For 19 crystals that contain nitrogen, the volume per atom, formation energy and density given here were computed at the PBE level using GPAW 26.7.0. Unlike the other columns, the mean atomic mass is obtained from the formula rather than from the calculations. Volumes calculated with PBE are usually slightly larger than measured, which makes the densities slightly too low.

| crystal | structure | volume per atom (Å³) | mean atomic mass (u) | formation energy (eV/atom) | density (g/cm³) |
|---|---|---|---|---|---|
| LiAuPbN2 | P-4m2 | 15.7 | 88 | 0.7719 | 9.310 |
| WMoN2 | Pmm2 | 10.2 | 77 | −0.2185 | 12.470 |
| Hf5GeN8 | R-3m | 13.0 | 77 | −1.1913 | 9.808 |
| CrWN2 | I4mm | 11.0 | 66 | −0.0226 | 9.985 |
| HfCrCN | R3m | 10.7 | 64 | −0.7262 | 9.976 |
| ScSn3N4 | Pm-3m | 13.8 | 57 | 0.0829 | 6.891 |
| AlGa2As2N | Imm2 | 18.9 | 55 | −0.2686 | 4.846 |
| SrRuN2 | P4/nmm | 14.6 | 54 | −0.0979 | 6.172 |
| Ti3VW2N6 | Amm2 | 9.6 | 54 | −1.0402 | 9.286 |
| GaInN2 | P-4m2 | 14.0 | 53 | −0.1017 | 6.324 |
| Zr2CN | P4/mmm | 12.5 | 52 | −1.4009 | 6.915 |
| HfTi3N4 | P4/mmm | 10.3 | 47 | −1.6656 | 7.637 |
| Ge2SnN4 | P2_1/m | 14.2 | 46 | 0.1499 | 5.349 |
| Nb3AlN4 | Pm-3m | 10.4 | 45 | −0.8330 | 7.187 |
| Sc2InN3 | C2/m | 11.9 | 41 | −1.1283 | 5.715 |
| Ti4NbN5 | C2/m | 9.8 | 35 | −1.5615 | 5.981 |
| CrN | WC type | 8.1 | 33 | −0.4918 | 6.784 |
| Ti2CN | R-3m | 9.9 | 30 | −1.3235 | 5.108 |
| ScAl2GaN4 | P4mm | 9.7 | 28 | −0.9869 | 4.812 |

Crystals with a higher density tend to have a higher mean atomic mass as well, although the trend is not without exceptions. A case that does not fit is the comparison of Nb3AlN4 (density 7.187 g/cm³, mean atomic mass 45 u) with AlGa2As2N (density 4.846 g/cm³, mean atomic mass 55 u), where the higher density is accompanied by a lower mean atomic mass. Although the atoms of AlGa2As2N are heavier, AlGa2As2N is the less dense of the two because they take up more room, with a volume per atom of 18.9 Å³ against 10.4 Å³ for Nb3AlN4. Density is the mean atomic mass divided by the volume per atom, so the larger volume accounts for the difference. Splitting the table by whether the crystals contain tungsten gives mean densities of 10.580 g/cm³ for those 3 and 6.801 g/cm³ for the rest.